Calculated values only: lattice parameter a and formation energy of 7 crystals of space group P4/mmm that contain oxygen, obtained with SevenNet 0.13.0 at the SevenNet-0+D3(BJ) level.

| crystal | a (Å) | formation energy (eV/atom) |
|---|---|---|
| KLaHf2O6 | 4.094 | -3.416 |
| BaSc2ZrO6 | 3.988 | -3.019 |
| SrSc2ZrO6 | 3.951 | -2.992 |
| CaSc2ZrO6 | 3.920 | -2.925 |
| CaTi2PbO6 | 5.521 | -2.796 |
| MgSc2ZrO6 | 3.882 | -2.623 |
| Sr6SnPbO2 | 5.136 | -1.613 |

Here the lattice parameter a gives no useful hint about the formation energy. Mean lattice parameter a: 3.935 Å for the 4 crystals that contain zirconium, 4.917 Å for all others.